### The maximum shift of a host atom and density of states near the Fermi level of point defects in crystals that contain platinum

For 10 point defects in crystals that contain platinum, we calculated the maximum shift of a host atom and density of states near the Fermi level with LDA, using VASP. The results are collected in the table below.

| crystal | crystal structure | defect | max. shift of a host atom (Å) | DOS within 0.4 eV of the Fermi level (states/eV per atom) |
|---|---|---|---|---|
| YPt2 | cubic Laves | Pt-on-Y antisite, cell of 24 atoms | 0.339 | 0.6 |
| Pt | R-3m | Pt interstitial, +2.4% biaxial strain in the (111) plane, cell of 28 atoms | 0.417 | 1.3 |
| ZrPtSi2 | Pmma | Zr-on-Pt antisite, cell of 32 atoms | 0.969 | 0.5 |
| PtBi | NiAs type | Pt-on-Bi antisite, cell of 32 atoms | 0.112 | 0.5 |
| VPt2Si3 | Pmc2_1 | Pt-on-V antisite, cell of 24 atoms | 0.201 | 0.3 |
| NbPt2Si3 | Pmc2_1 | Si vacancy (next to 2 Nb, 4 Pt and 2 Si), cell of 23 atoms | 0.170 | 0.4 |
| FeNi3Pt4 | P-4m2 | Fe-on-Ni antisite (next to 4 Ni and 8 Pt), cell of 32 atoms | 0.009 | 1.3 |
| LuPtBi | half-Heusler | Lu vacancy, cell of 23 atoms | 0.108 | 0.3 |
| YCu4Pt | F-43m | Y vacancy, cell of 23 atoms | 0.074 | 0.4 |
| Pt6SiGe2 | P-62m | Pt-on-Ge antisite, cell of 27 atoms | 0.810 | 0.4 |

The maximum shift of a host atom is largest for the Zr-on-Pt antisite in ZrPtSi2 (0.969 Å) and smallest for the Fe-on-Ni antisite in FeNi3Pt4 (0.009 Å). We find no clear relation between the maximum shift of a host atom and the density of states near the Fermi level in this table. Of the crystals listed, 4 contain silicon. Their maximum shift of a host atom averages 0.537 Å, against 0.176 Å for the remaining ones.